The table lists the lattice parameter c, density of states near the Fermi level and formation energy of 7 crystals of space group R-3m that contain bromine, calculated with r2SCAN in VASP.

| crystal | c (Å) | DOS within 0.2 eV of the Fermi level (states/eV per atom) | formation energy (eV/atom) |
|---|---|---|---|
| Cu2SbBr | 20.7967 | 0.32 | -0.058 |
| Zn2SbBr | 19.7904 | 0.24 | -0.213 |
| Zn2PBr | 18.8349 | 0.14 | -0.377 |
| Cd2SbBr | 20.7154 | 0.24 | -0.362 |
| Zn2BiBr | 20.4188 | 0.27 | -0.122 |
| CuAuBr2 | 20.5832 | 0.25 | -0.094 |
| Zn2AsBr | 19.1476 | 0.17 | -0.356 |

Crystals with a higher formation energy mostly have a higher density of states near the Fermi level. Compare CuAuBr2 and Zn2BiBr: CuAuBr2 has the higher formation energy (-0.094 eV/atom, -0.122 eV/atom), but the lower density of states near the Fermi level (0.25 states/eV per atom, 0.27 states/eV per atom).